### Table: mean nearest-neighbour distance and density, crystals that contain lead

Calculated mean nearest-neighbour distance and density for 19 crystals that contain lead (WC, GPAW). Mean atomic mass comes straight from the formula, not from the calculations.

| crystal | structure | mean nearest-neighbour distance (Å) | mean atomic mass (u) | density (g/cm³) |
|---|---|---|---|---|
| LaRhPb3 | I4mm | 2.7996 | 173 | 10.6 |
| Fe6SiPb | R-3m | 2.3701 | 71 | 9.6 |
| PbF2 | fluorite | 2.5452 | 82 | 8.0 |
| PbCl2 | rutile | 2.8672 | 93 | 4.7 |
| Cu2PbO2 | I4_1/amd | 1.9658 | 73 | 8.3 |
| SnPb2S3 | Immm | 2.8981 | 105 | 7.0 |
| CdPbS2 | R-3m | 2.7757 | 96 | 7.1 |
| Ba3PbO | Pm-3m | 2.9434 | 127 | 6.6 |
| PbTe | CsCl type | 3.3850 | 167 | 9.3 |
| YPb3 | Cu3Au type | 3.3978 | 178 | 10.6 |
| MgPbTeSe | P3m1 | 2.7620 | 110 | 5.3 |
| Si3Pb | R3m | 2.4268 | 73 | 5.0 |
| AuPb | NiAs type | 2.8924 | 202 | 13.5 |
| Lu2Pd2Pb | P4/mbm | 2.8401 | 154 | 12.2 |
| PbAs2O6 | P-31m | 1.9351 | 50 | 6.5 |
| Ti2GePbO6 | P4mm | 1.9407 | 47 | 6.1 |
| Ti2SnPbO6 | I4mm | 1.9679 | 52 | 6.6 |
| Ge3Pb | P-4m2 | 2.5585 | 106 | 6.5 |
| LaPbBi2 | P4/mmm | 3.4383 | 191 | 10.6 |

The largest mean nearest-neighbour distance in the table is that of LaPbBi2 (3.4383 Å), the smallest that of PbAs2O6 (1.9351 Å). There is a general tendency here for a higher mean atomic mass to go with a larger mean nearest-neighbour distance. Compare LaRhPb3 with SnPb2S3: LaRhPb3 has the higher mean atomic mass (173 u against 105 u) but the smaller mean nearest-neighbour distance (2.7996 Å against 2.8981 Å).